# Calculated maximum zone-centre phonon frequency without LO shift, elastic constant C11, elastic constant C33 and minimum optical phonon frequency for crystals of space group R3m

The following table covers 17 crystals of space group R3m and gives their maximum zone-centre phonon frequency without LO shift, elastic constant C11, elastic constant C33 and minimum optical phonon frequency as calculated with PET-MAD-S 1.6 in UPET 0.3.1.

| crystal | max. phonon at Γ, no LO shift (cm⁻¹) | C11 (GPa) | C33 (GPa) | min. optical phonon at Γ (cm⁻¹) |
|---|---|---|---|---|
| Hg2AsF | 212.5 | 69.5 | 33.44 | 17.5 |
| Mg4CdSe5 | 330.9 | 75.9 | 80.69 | 31.1 |
| BaSrBrN | 356.0 | 75.3 | 81.51 | 69.0 |
| HgPbSeS | 193.2 | 68.4 | 81.63 | 51.9 |
| AlIn4Sb5 | 308.1 | 79.0 | 85.20 | 27.4 |
| BaAg4SbP | 221.1 | 97.2 | 85.96 | 16.3 |
| In2AuSn2Sb | 135.0 | 64.6 | 88.67 | 32.1 |
| Li4MgHg2Ge | 354.6 | 75.3 | 92.71 | 43.4 |
| NaAsNCl | 485.6 | 24.3 | 105.22 | 98.5 |
| Si4GeSn5 | 397.1 | 88.3 | 114.08 | 27.7 |
| Ga6BSb7 | 536.3 | 100.0 | 117.19 | 28.7 |
| LaCuNCl | 671.7 | 84.4 | 135.25 | 91.7 |
| HfSiGe2 | 345.0 | 80.3 | 137.34 | 32.7 |
| GaIn4As3N2 | 578.9 | 124.5 | 160.62 | 32.0 |
| ZnGeN2 | 799.6 | 303.8 | 326.26 | 132.5 |
| ZrNb4C2N3 | 613.3 | 415.4 | 366.12 | 88.3 |
| Ta2NbWC4 | 641.6 | 459.6 | 414.65 | 65.1 |

Ta2NbWC4 has the highest elastic constant C33 in the table, at 414.65 GPa, and Hg2AsF the lowest, at 33.44 GPa. Crystals with a higher maximum zone-centre phonon frequency without LO shift mostly have a higher elastic constant C33 as well. Mg4CdSe5 and In2AuSn2Sb go the other way. Mg4CdSe5 has the higher maximum zone-centre phonon frequency without LO shift, 330.9 cm⁻¹ against 135.0 cm⁻¹, and still its elastic constant C33 is lower, 80.69 GPa against 88.67 GPa.